**Calculated effective electron mass and minimum optical phonon frequency for crystals that contain oxygen**

This table lists the effective electron mass and minimum optical phonon frequency of 9 crystals that contain oxygen, calculated with r2SCAN+D4 in the unnamed plane-wave code.

| crystal | structure | electron mass (mₑ) | min. optical phonon at Γ (cm⁻¹) |
|---|---|---|---|
| Na2TlAgO2 | I4mm | 0.7 | 43.8 |
| Bi2SCl2O | P-4m2 | 0.3 | -94.9 |
| LuGaO3 | R-3 | 0.3 | 124.5 |
| ZnIn2O4 | spinel | 0.2 | 79.3 |
| Au2SO4 | Fddd | 0.8 | 13.4 |
| CsS2O6 | R-3m | 0.3 | -513.9 |
| GaInCu2O4 | P-6m2 | 0.5 | 27.2 |
| SrCd2O3 | Immm | 0.2 | -126.6 |
| Ca2ZnO3 | P-3m1 | 0.4 | 87.9 |

Within the present data, the effective electron mass gives little indication of the minimum optical phonon frequency.

In the phonon tables, a negative frequency denotes an imaginary frequency, which indicates that the structure is not stable in the form given.